The table below lists change in volume per atom and density of states near the Fermi level for 9 point defects in crystals that contain nickel, calculated with rSCAN in VASP 6.6.1.

| crystal | crystal structure | defect | change in volume (%) | DOS within 0.4 eV of the Fermi level (states/eV per atom) |
|---|---|---|---|---|
| LaNi2As2 | P4/nmm | 25% Si | -1.06 | 0.5 |
| FeCo4Ni | P3m1 | 25% Ga, +1% biaxial strain in the (0001) plane | 1.07 | 0.8 |
| In5Ni6Cu | Pmm2 | 20% Pb | 1.16 | 0.5 |
| Ni5Pt3Si2Ge2 | P3m1 | 11.1% Zn | 1.85 | 0.3 |
| CoNi2RuSi8 | P2/m | Zn-doped, cell of 24 atoms | 3.12 | 0.2 |
| LuNi2B2C | I4/mmm | 25% Al | 3.97 | 0.3 |
| Al2NiRu | P4mm | 16.7% Sn | 4.50 | 0.4 |
| NiPt3Si4 | Pm | 25% Sb | 9.52 | 0.3 |
| CoNiSi4 | R-3m | 25% Sn | 14.51 | 0.2 |

The largest change in volume per atom in the table belongs to CoNiSi4 with 25% Sn at 14.51 %, the smallest to LaNi2As2 with 25% Si at -1.06 %. Crystals with a larger change in volume per atom mostly have a lower density of states near the Fermi level. The tendency does not hold for NiPt3Si4 with 25% Sb and Zn-doped CoNi2RuSi8. With change in volume per atom values of 9.52 % and 3.12 %, the density of states near the Fermi level of NiPt3Si4 with 25% Sb is higher: 0.3 states/eV per atom against 0.2 states/eV per atom. The 4 entries that contain silicon have an average change in volume per atom of 7.25 %, compared with 1.93 % for all other entries.